The table lists the density, band gap and formation energy of 8 crystals that contain sodium, which we calculate with r2SCAN in VASP.

```
crystal    structure  density (g/cm³)  band gap (eV)  formation energy (eV/atom)
Na4SeS        P4/mmm            2.316          2.856                       −1.28
KNaTaNbO6      F-43m            5.720          2.291                       −2.86
Na2PdC2        P-3m1            3.285          0.991                       −0.09
NaPSe2          C2/m            3.319          0.731                       −0.58
NaB         P6_3/mmc            1.874          0.000                        0.04
Na5Mg          P-62m            1.153          0.000                        0.07
NaCu4Sb2        R-3m            6.556          0.000                       −0.13
NaHg       CsCl type            7.530          0.000                       −0.27
```

Crystals with a larger band gap mostly have a lower formation energy. An exception is Na2PdC2, whose band gap of 0.991 eV is larger than that of NaHg (0.000 eV), while its formation energy, −0.09 eV/atom, is higher than that of NaHg, −0.27 eV/atom.